# Table of mean nearest-neighbour distance and transverse speed of sound for crystals that contain niobium

We calculated the mean nearest-neighbour distance and transverse speed of sound of 14 crystals that contain niobium with PBEsol, using VASP. The results are listed below.

```
crystal                    mean nearest-neighbour distance (Å)  transverse speed of sound (km/s)
Na2NbVO6 (Fm-3m)                                          2.04                              4.79
TiNb2N3 (I4/mmm)                                          2.13                              4.77
RbNbO3 (cubic perovskite)                                 2.18                              4.63
NbTeF2 (P4/mmm)                                           2.19                              2.75
HfNb2CN2 (I4/mmm)                                         2.20                              4.05
Ta3NbN4 (C2)                                              2.20                              4.44
NbFeP (half-Heusler)                                      2.38                              3.98
TaNbP4 (Cm)                                               2.45                              4.03
NbP2 (C2/m)                                               2.45                              4.48
ZrNbSi2 (R-3m)                                            2.59                              3.19
Nb3Si (Pm-3n)                                             2.60                              3.41
TiNbCu2 (Pmmm)                                            2.65                              2.59
NbReW2 (P4mm)                                             2.73                              2.86
TaNb6 (I4/mmm)                                            2.83                              1.83
```

- TaNb6 has the largest mean nearest-neighbour distance in the table, 2.83 Å, and Na2NbVO6 has the smallest mean nearest-neighbour distance, 2.04 Å.
- There is a tendency for the mean nearest-neighbour distance to be smaller when the transverse speed of sound is higher.
- The tendency does not hold for TaNbP4 and NbTeF2. Although TaNbP4 has a higher transverse speed of sound (4.03 km/s against 2.75 km/s), its mean nearest-neighbour distance of 2.45 Å is larger than the 2.19 Å of NbTeF2.